Computed density and mean nearest-neighbour distance for crystals of space group Amm2 that contain platinum

For 7 crystals of space group Amm2 that contain platinum, we calculated the density and mean nearest-neighbour distance with r2SCAN, using the unnamed code, and the results are collected in the table below. The mean atomic mass is included for reference and is obtained from the formula alone, not from the calculations.

```
crystal      density (g/cm³)  mean nearest-neighbour distance (Å)  mean atomic mass (u)
Al3NiCuPt               8.26                                 2.50                    66
Al4NiCuPt2              9.61                                 2.55                    78
Al4NiAgPt2              9.75                                 2.58                    83
Al4CoNiPt2              9.77                                 2.50                    77
Ni2Pd3PtSi3            10.05                                 2.36                    80
Pd5PtSi3               10.53                                 2.45                    90
NiPt5SiGe3             13.78                                 2.47                   128
```

The mean nearest-neighbour distance ranges from 2.36 Å for Ni2Pd3PtSi3 up to 2.58 Å for Al4NiAgPt2. Crystals with a larger mean nearest-neighbour distance tend to have a lower density. The trend does not hold for Al4NiAgPt2 and Al3NiCuPt. Although the mean nearest-neighbour distance of Al4NiAgPt2, 2.58 Å, is larger than that of Al3NiCuPt, 2.50 Å, its density is higher, at 9.75 g/cm³ against 8.26 g/cm³. These results do not indicate whether each crystal can be made in practice, and some of the structures exist only on paper.